**Mean nearest-neighbour distance, density of states near the Fermi level and work function computed for films that contain titanium**

This table lists the mean nearest-neighbour distance, density of states near the Fermi level and work function of 14 films that contain titanium, calculated with AM05 in SIESTA.

| crystal | crystal structure | film | mean nearest-neighbour distance (Å) | DOS within 0.2 eV of the Fermi level (states/eV per atom) | work function (eV) |
|---|---|---|---|---|---|
| HfTiSi2(010) | – | 8 Å, Hf at the surface | 2.64 | 0.73 | 3.13 |
| TiTaSi2(010) | – | 8 Å, Ta at the surface | 2.64 | 0.70 | 3.59 |
| TiSi(010) | – | 8 Å, Ti at the surface | 2.64 | 0.83 | 3.26 |
| TiMoSi2(010) | – | 8 Å, Mo at the surface | 2.64 | 0.85 | 3.96 |
| TiRh(11-20) | R-3m | 10.2 Å | 2.57 | 1.08 | 3.34 |
| Ti3CrFe2(110) | – | 12 Å, Cr at the surface | 2.52 | 0.80 | 4.41 |
| Ti3Fe2Ru(110) | – | 12 Å, Ru at the surface | 2.52 | 0.63 | 4.36 |
| Ti3ZnFe2(110) | – | 12 Å, Zn at the surface | 2.51 | 0.79 | 4.31 |
| TiFe(110) | – | 12 Å, Fe at the surface | 2.47 | 0.73 | 4.04 |
| TiNi2SiGe2(110) | – | 8 Å, Ti at the surface | 2.34 | 0.53 | 3.82 |
| Ti3Nb3Se2O10(100) | – | 10 Å, Se at the surface | 2.03 | 0.52 | 5.15 |
| Ti3Nb3S2O10(100) | – | 10 Å, S at the surface | 2.01 | 0.52 | 5.23 |
| TiNbO4(100) | – | 10 Å, O at the surface | 1.92 | 0.43 | 4.79 |
| Ti2O3(0001) | R-3c | 7.0 Å | 1.91 | 1.20 | 2.56 |

Of the crystals listed, Ti3Nb3S2O10(100) has the largest work function (5.23 eV) and Ti2O3(0001) the smallest (2.56 eV). Crystals with a larger work function tend to have a lower density of states near the Fermi level, although the relation is not strict. Ti3CrFe2(110) and TiNi2SiGe2(110) run against the tendency: with a work function of 4.41 eV against 3.82 eV, Ti3CrFe2(110) has the larger work function, whereas its density of states near the Fermi level, 0.80 states/eV per atom against 0.53 states/eV per atom, is higher. For the 3 crystals that contain niobium, the work function averages 5.06 eV. The other crystals average 3.71 eV.